Crystals that contain oxygen compared by minimum direct gaps

Values: minimum direct gaps of 17 crystals that contain oxygen, obtained from DSH calculations run in VASP 6.6.1. The geometries come from an earlier relaxation with r2SCAN. The mean atomic mass follows directly from the formula.

| crystal | structure | minimum direct gap (eV) | mean atomic mass (u) |
|---|---|---|---|
| Ca4Bi2O | I4/mmm | 2.039 | 85 |
| PbTiO3 | P4mm | 4.301 | 61 |
| Ba2TaBiO6 | R-3 | 4.359 | 76 |
| AlAgO2 | R-3m | 4.952 | 42 |
| KTaO3 | cubic perovskite | 5.074 | 54 |
| SrO | P6_3/mmc | 5.804 | 52 |
| SrO | rock salt | 6.525 | 52 |
| La2O3 | P-3m1 | 6.623 | 65 |
| SnO2 | P1 | 6.693 | 50 |
| Ba2LuSbO6 | Fm-3m | 6.767 | 67 |
| CdSO4 | Cmcm | 7.582 | 35 |
| GeO2 | P1 | 8.778 | 35 |
| LiAlO2 | P4_12_12 | 8.937 | 16 |
| Li2O | antifluorite | 9.335 | 10 |
| CaSO4 | Cmcm | 10.195 | 23 |
| MgSO4 | Cmcm | 10.559 | 20 |
| LiAlO2 | R-3m | 10.585 | 16 |

LiAlO2 (R-3m) has the largest minimum direct gap in the table, 10.585 eV, and Ca4Bi2O the smallest, 2.039 eV. Broadly, minimum direct gap and mean atomic mass run opposite, so a larger minimum direct gap usually means a lower mean atomic mass. Compare Ba2LuSbO6 and AlAgO2: the minimum direct gap is 6.767 eV against 4.952 eV, so larger for Ba2LuSbO6, but the mean atomic mass of Ba2LuSbO6, 67 u, is higher than the 42 u of AlAgO2. Averaged over the 3 crystals that contain lithium, the minimum direct gap is 9.619 eV, against 6.447 eV for the remainder.